For 11 films that contain zirconium, the electron affinity and ionisation energy given here were computed at the PBE level using CP2K. The geometries were taken from an earlier relaxation performed with PBEsol.

| crystal | crystal structure | film | electron affinity (eV) | ionisation energy (eV) |
|---|---|---|---|---|
| ZrSiC2(10-10) | P6_3mc | 5.7 Å | 2.917 | 2.99 |
| Li2ZrN2(10-11) | P-3m1 | 10.0 Å | 2.287 | 3.58 |
| ZrO2(010) | P2_1/c | 10.4 Å | 1.459 | 3.61 |
| ZrPtGe(110) | half-Heusler | 10.8 Å | 3.803 | 3.94 |
| Zr4As4C(100) | I4/mmm | 9.3 Å | 4.218 | 4.47 |
| ZrHfS4(010) | P2_1/m | 5.6 Å | 4.243 | 4.98 |
| MgZr2O5(001) | Cmcm | 15.6 Å | 1.479 | 5.38 |
| ZrSiO4(110) | F-43m | 11.7 Å | 4.348 | 5.43 |
| Zr5Se2O8(101) | – | 15 Å, Se at the surface | 4.615 | 5.96 |
| Zr5S2O8(101) | – | 15 Å, S at the surface | 5.005 | 7.24 |
| ZrHfO4(100) | P2_1 | 5.0 Å | 3.941 | 7.33 |

Crystals with a higher ionisation energy tend to have a larger electron affinity as well, although the trend is not without exceptions. The trend does not hold for MgZr2O5(001) and ZrPtGe(110). Although the ionisation energy of MgZr2O5(001) is higher (5.38 eV compared with 3.94 eV), its electron affinity of 1.479 eV is smaller than the 3.803 eV of ZrPtGe(110).

Of the crystals in the table, 6 contain oxygen. Their mean ionisation energy is 5.83 eV, while that of the rest is 3.99 eV. Of all entries, ZrHfO4(100) shows the highest ionisation energy (7.33 eV). At the other end stands ZrSiC2(10-10), with 2.99 eV. With ionisation energies of 5.38 eV and 5.43 eV, MgZr2O5(001) and ZrSiO4(110) are nearly alike in this respect, but their electron affinities, 1.479 eV and 4.348 eV, are clearly apart.